### Elastic constant C12 and net spin moment per atom: results for crystals of space group P4/mmm

This table covers 10 crystals of space group P4/mmm. Listed are elastic constant C12 and net spin moment per atom, calculated at the PBEsol level with the unnamed plane-wave code.

| crystal | C12 (GPa) | net moment per atom (μB) |
|---|---|---|
| Mn4Co3Pt | 155.9 | 2.1 |
| Mn6AlAuC2 | 106.8 | 1.0 |
| Mn6AlCuC2 | 82.6 | 1.0 |
| Mn6AlNiC2 | 82.4 | 1.0 |
| Ba2NbFeO6 | 92.2 | 0.4 |
| ZrVGe2 | 156.2 | 0.1 |
| MgCu3O4 | 122.9 | 0.1 |
| CuAg2Rh | 112.3 | 0.1 |
| Ba2TaRuO6 | 130.5 | 0.1 |
| FeGe2 | 76.0 | 0.0 |

No clear link between net spin moment per atom and elastic constant C12 appears in these data.